Calculated mean nearest-neighbour distances of crystals that contain bromine

The table lists the mean nearest-neighbour distances of 8 crystals that contain bromine, calculated with PW91 in GPAW. Unlike the other columns, the mean atomic mass was not calculated but taken from the formula.

```
crystal                     mean nearest-neighbour distance (Å)  mean atomic mass (u)
Cs4I3Br (Im-3m)                                           3.981                 124.0
CsBr (CsCl type)                                          3.792                 106.4
CsPbBr3 (cubic perovskite)                                3.248                 116.0
CsCdBr3 (cubic perovskite)                                3.032                  97.0
Cs2SnBr6 (Fm-3m)                                          2.947                  96.0
Sr2H2BrCl (P4mm)                                          2.711                  48.8
CaPdBr6 (R-3)                                             2.575                  78.2
LiNiBrO6 (P312)                                           1.887                  26.8
```

In most cases, the crystals with the larger mean nearest-neighbour distance also have the higher mean atomic mass. CsBr and CsPbBr3 run against this tendency. CsBr has the larger mean nearest-neighbour distance of the two (3.792 Å against 3.248 Å), yet its mean atomic mass is lower (106.4 u against 116.0 u). The mean nearest-neighbour distance is largest for Cs4I3Br and smallest for LiNiBrO6.